**Mean nearest-neighbour distance, formation energy and Debye temperature for a set of crystals of space group C2**

This table gives calculated values of the mean nearest-neighbour distance, formation energy and Debye temperature for 8 crystals of space group C2. The calculations used PET-OMat-S as implemented in UPET.

```
crystal,mean nearest-neighbour distance (Å),formation energy (eV/atom),elastic Debye temperature (K)
CaMgHN,2.20,-0.698,629
CoCu2SnS4,2.30,-0.328,315
Mg2Si2AsP3,2.35,-0.398,413
Si11Sn,2.38,0.044,530
InTlCu2Se2S2,2.41,-0.346,218
Ta3Nb3C4N2,2.13,-0.508,542
Sc3B5N8,1.58,-1.141,653
AgAu2Pt3,2.81,0.016,188
```

As a rule, the crystals with the larger mean nearest-neighbour distance are also those whose formation energy is higher. One counterexample is CaMgHN, whose mean nearest-neighbour distance of 2.20 Å is larger than that of Ta3Nb3C4N2 (2.13 Å), although its formation energy, −0.698 eV/atom, is lower than the −0.508 eV/atom of Ta3Nb3C4N2.

A mean formation energy of −0.782 eV/atom is found for the 3 crystals that contain nitrogen, against −0.202 eV/atom for all other entries. The highest formation energy in the table belongs to Si11Sn (0.044 eV/atom), the lowest to Sc3B5N8 (−1.141 eV/atom).